## Computed ionisation energy and minimum direct gap for films with (10-10) faces

The table below lists the ionisation energy and minimum direct gap of 12 films with (10-10) faces, all calculated with PBEsol in VASP. Each structure entered these calculations after a prior relaxation with PBE.

```
crystal	crystal structure	film	ionisation energy (eV)	minimum direct gap (eV)
NaSrP(10-10)	P-62m	6.7 Å	2.8	0.371
Sc2GaN3(10-10)	P-3m1	10.9 Å	4.4	1.303
SiGe(10-10)	wurtzite	10.3 Å, H-capped	4.4	0.767
Pb3Te2S(10-10)	P-3m1	15.6 Å	4.6	0.517
SiC(10-10)	wurtzite	10.7 Å, H-capped	4.9	2.883
Pb6SeS5(10-10)	P-3m1	7.4 Å	5.1	1.024
HgSe(10-10)	P3_221	8.7 Å	5.6	1.145
AlN(10-10)	wurtzite	8.1 Å	5.7	2.574
CdS(10-10)	P6_3mc	10.9 Å	5.8	1.133
ZnSe(10-10)	wurtzite	3.5 Å	5.8	2.205
BN(10-10)	wurtzite	19.9 Å	6.4	4.593
MgS(10-10)	P6_3mc	7.0 Å	6.6	2.828
```

At one end of the range stands BN(10-10), whose minimum direct gap of 4.593 eV is the largest in the table, and at the other end NaSrP(10-10), with 0.371 eV. The minimum direct gap and the ionisation energy tend to rise together: where the minimum direct gap is larger, the ionisation energy is mostly higher too.

SiC(10-10) and CdS(10-10) go against this: SiC(10-10) has the larger minimum direct gap of the two (2.883 eV against 1.133 eV), yet its ionisation energy is lower (4.9 eV against 5.8 eV). Sc2GaN3(10-10) and Pb6SeS5(10-10) likewise depart from the tendency, since Sc2GaN3(10-10) has the larger minimum direct gap (1.303 eV versus 1.024 eV) while its ionisation energy of 4.4 eV is lower than the 5.1 eV found for Pb6SeS5(10-10). Averaged over the 3 entries that contain nitrogen, the minimum direct gap is 2.823 eV, compared with 1.430 eV for the rest. Similar minimum direct gaps, 2.883 eV for SiC(10-10) and 2.828 eV for MgS(10-10), go here with distinctly different ionisation energies, 4.9 eV and 6.6 eV.